# Crystals of space group C2/m: calculated band gaps

For 9 crystals of space group C2/m, we calculated the band gaps with PBE+D3(BJ), using CP2K, and the results are collected in the table below. The crystal structures used here had been relaxed beforehand with a different method, PBEsol. The column for mean atomic mass is derived from each formula and does not depend on the calculations.

| crystal | mean atomic mass (u) | band gap (eV) |
|---|---|---|
| Ca2As2O7 | 31.09 | 3.477 |
| Ge2Sn | 87.99 | 0.000 |
| Mg2As2O7 | 28.22 | 3.141 |
| In2Ge2O7 | 44.26 | 1.988 |
| Cs3LaLu2S6 | 90.00 | 2.234 |
| Ge3Sn | 84.15 | 0.000 |
| In2Si2O7 | 36.16 | 2.892 |
| AlGaO3 | 28.94 | 3.377 |
| Mg3CdO4 | 31.17 | 2.384 |

There is a broad tendency for the band gap to be smaller in crystals whose mean atomic mass is higher. Compare Ca2As2O7 with Mg2As2O7. The mean atomic mass is higher for Ca2As2O7 (31.09 u against 28.22 u), but the band gap of Ca2As2O7 is larger (3.477 eV against 3.141 eV). Averaged over the 3 crystals that contain germanium, the band gap is 0.663 eV, compared with 2.917 eV for the remaining ones.